# Table of degree of spin polarisation near the Fermi level, mean nearest-neighbour distance, maximum atomic spin moment and density for crystals that contain iron

We calculated the degree of spin polarisation near the Fermi level, mean nearest-neighbour distance, maximum atomic spin moment and density of 6 crystals that contain iron with MS-B86bl. The calculations were run in VASP. The results are in the table.

<table>
<tr><th>crystal</th><th>structure</th><th>degree of spin polarisation (%)</th><th>mean nearest-neighbour distance (Å)</th><th>max. spin moment of an atom (μB)</th><th>density (g/cm³)</th></tr>
<tr><td>Fe3Pt</td><td>Cu3Au type</td><td>70.73</td><td>2.6314</td><td>2.895</td><td>11.684</td></tr>
<tr><td>AlFe3</td><td>Fm-3m</td><td>55.72</td><td>2.4855</td><td>2.371</td><td>6.832</td></tr>
<tr><td>AlFeNiIr</td><td>Pmmm</td><td>43.79</td><td>2.5591</td><td>2.858</td><td>10.993</td></tr>
<tr><td>TaFe3</td><td>Cu3Au type</td><td>39.23</td><td>2.5821</td><td>1.036</td><td>11.884</td></tr>
<tr><td>NbFe3</td><td>Cu3Au type</td><td>36.73</td><td>2.5830</td><td>1.049</td><td>8.872</td></tr>
<tr><td>Fe3Mo</td><td>Cu3Au type</td><td>30.97</td><td>2.5440</td><td>0.830</td><td>9.396</td></tr>
</table>

The degree of spin polarisation near the Fermi level and the maximum atomic spin moment tend to rise together. A crystal with a higher degree of spin polarisation near the Fermi level usually has a larger maximum atomic spin moment too. The trend does not hold for AlFe3 and AlFeNiIr. AlFe3 has a degree of spin polarisation near the Fermi level of 55.72 % and AlFeNiIr one of 43.79 %. Still, the maximum atomic spin moment of AlFe3 is smaller: 2.371 μB against 2.858 μB. In the table, the degree of spin polarisation near the Fermi level ranges from 30.97 % for Fe3Mo to 70.73 % for Fe3Pt. So Fe3Pt has the highest degree of spin polarisation near the Fermi level and Fe3Mo the lowest degree of spin polarisation near the Fermi level.